### Band gaps computed for crystals that contain lithium

The following table gives calculated band gaps for 11 crystals that contain lithium. The calculations used HSE06 and were carried out with VASP. Before the present calculations, each structure was relaxed with PBEsol. The column of mean atomic mass is computed from composition, not from the calculations.

\begin{tabular}{lrr}
\hline
crystal & mean atomic mass (u) & band gap (eV) \\
\hline
LiMnS2 (C2/m) & 31.50 & 0.000 \\
LiAgO (half-Heusler) & 43.60 & 0.175 \\
LiAlSn (half-Heusler) & 50.88 & 0.443 \\
LiNbS2 (P6\_3/mmc) & 40.99 & 1.154 \\
Li2BiAsO6 (R3) & 39.38 & 3.113 \\
NaLiH4N2 (Fdd2) & 7.75 & 3.721 \\
LiCoO2 (R-3m) & 24.47 & 4.193 \\
Li2O (Pn-3m) & 9.96 & 4.235 \\
LiO (P6\_3/mmc) & 11.47 & 4.451 \\
Cs2LiGaCl6 (R-3m) & 55.52 & 4.614 \\
LiTa2HO6 (R3) & 46.58 & 5.021 \\
\hline
\end{tabular}

LiTa2HO6 shows the largest band gap in the set, 5.021 eV, while LiMnS2 shows the smallest, 0.000 eV. These data do not suggest a clear dependence of the band gap on the mean atomic mass.